For 18 films with (010) faces, we calculated the minimum direct gap, electron affinity and ionisation energy with HSE06@PBE, using GPAW. The results are collected in the table below. The relaxation of the structures was carried out with r2SCAN, before the calculations reported here.

| crystal | crystal structure | film | minimum direct gap (eV) | electron affinity (eV) | ionisation energy (eV) |
|---|---|---|---|---|---|
| In2O3(010) | Pbcn | 5.5 Å | 1.972 | 5.590 | 7.56 |
| AlGa3As3P(010) | Cm | 6.0 Å | 1.139 | 4.670 | 5.61 |
| InAgS2(010) | Pna2_1 | 16.3 Å | 1.926 | 4.622 | 6.55 |
| Ag2SO4(010) | Fddd | 8.5 Å | 3.215 | 4.512 | 7.56 |
| HgP4(010) | P2_1/c | 15.6 Å | 1.086 | 4.187 | 5.25 |
| Al4AsP3(010) | Cm | 7.9 Å | 2.333 | 4.000 | 6.09 |
| Al2GaAs2P(010) | Imm2 | 11.9 Å | 2.321 | 3.891 | 5.67 |
| Al2Ga2AsP3(010) | Cm | 3.9 Å | 2.909 | 3.429 | 6.19 |
| AlGaS3(010) | Cc | 6.4 Å | 3.285 | 3.407 | 6.69 |
| Mg2Zn4Te3S3(010) | Cm | 12.4 Å | 2.579 | 3.373 | 5.95 |
| MgZnO2(010) | Cm | 6.5 Å | 3.872 | 3.226 | 7.10 |
| PbSO3(010) | P2_1/m | 8.0 Å | 3.697 | 3.128 | 6.78 |
| SiGe(010) | Cm | 7.9 Å, H-capped | 1.825 | 3.102 | 4.93 |
| TlBS3(010) | P2_1/c | 17.6 Å | 2.959 | 2.616 | 5.34 |
| Li3Al2GaO6(010) | C2/m | 12.8 Å | 5.173 | 2.123 | 7.29 |
| Ba3P4(010) | Fdd2 | 9.2 Å | 1.219 | 1.868 | 3.09 |
| ZrHfO4(010) | Pmmn | 5.4 Å | 4.337 | 1.565 | 5.90 |
| BaCl2(010) | Pnma | 9.4 Å | 6.282 | 1.403 | 7.66 |

The minimum direct gap ranges from 1.086 eV for HgP4(010) to 6.282 eV for BaCl2(010). In most cases, the crystal with the higher ionisation energy also has the larger minimum direct gap. Compare In2O3(010) and ZrHfO4(010): In2O3(010) has a higher ionisation energy, 7.56 eV against 5.90 eV, and still its minimum direct gap of 1.972 eV is smaller than the 4.337 eV of ZrHfO4(010). With 7.56 eV and 7.66 eV, In2O3(010) and BaCl2(010) are nearly equal in ionisation energy, yet the minimum direct gap is 1.972 eV for In2O3(010) and 6.282 eV for BaCl2(010).